Listed below are the outward shift of the neighbours, maximum shift of a host atom and maximum gap near the Fermi level of 10 point defects in crystals that contain indium, as obtained from calculations at the r2SCAN level with VASP.

| crystal | crystal structure | defect | mean outward shift of neighbours (Å) | max. shift of a host atom (Å) | max. gap near the Fermi level (eV) |
|---|---|---|---|---|---|
| Sc2Al2InN5 | R-3m | Al-on-In antisite, cell of 40 atoms | -0.127 | 0.1 | 1.75 |
| AlGaInSb3 | P3m1 | Al-on-Ga antisite, cell of 24 atoms | 0.007 | 0.0 | 0.37 |
| AlInO3 | Cm | In-on-Al antisite (4-fold site), cell of 30 atoms | 0.236 | 0.3 | 2.28 |
| Al2In3As3P2 | R3m | As vacancy (site 2 of 3), cell of 29 atoms | -0.166 | 0.7 | 0.38 |
| AlIn2Sb3 | I-4m2 | Al-on-In antisite, cell of 30 atoms | -0.125 | 0.1 | 0.67 |
| Al3In2Sb3As2 | Cm | As-on-In antisite (next to 4 Sb), cell of 30 atoms | -0.024 | 0.2 | 0.76 |
| AlGaInN3 | P3m1 | Al-on-Ga antisite, cell of 24 atoms | -0.050 | 0.1 | 1.29 |
| ScInO3 | R3m | Sc vacancy, cell of 34 atoms | 0.069 | 0.1 | 1.63 |
| ScInN2 | P2/m | Sc-on-In antisite (site 2 of 2), cell of 24 atoms | -0.040 | 0.0 | 1.69 |
| Al2GaIn3N6 | Cm | In vacancy (site 3 of 3), cell of 23 atoms | 0.122 | 0.2 | 0.44 |

Taken across the table, maximum gap near the Fermi level and outward shift of the neighbours vary without any evident pattern between them.